For 6 crystals that contain nickel, the shear modulus, elastic constant C44 and volume per atom were computed at the r2SCAN level with VASP. The values are given in the table.

```
crystal      structure  shear modulus (GPa)  C44 (GPa)  volume per atom (Å³)
BeNi         CsCl type                  105      153.3                 8.680
Co3NiSi4            R3                  120      110.6                10.642
Mg3Ni       Cu3Au type                   32       60.0                17.310
ScNiP     half-Heusler                   76       77.5                15.081
NiAu2Sn         P4/mmm                   22       19.1                16.783
NiHg3       Cu3Au type                    8        7.3                18.838
```

Among these crystals, the volume per atom was largest for NiHg3, with 18.838 Å³, and smallest for BeNi, with 8.680 Å³. A larger volume per atom was, as a rule, accompanied by a lower elastic constant C44. The comparison of Mg3Ni with NiAu2Sn ran counter to this: a volume per atom of 17.310 Å³ against 16.783 Å³ came with an elastic constant C44 of 60.0 GPa against 19.1 GPa, so the elastic constant C44 of Mg3Ni was higher.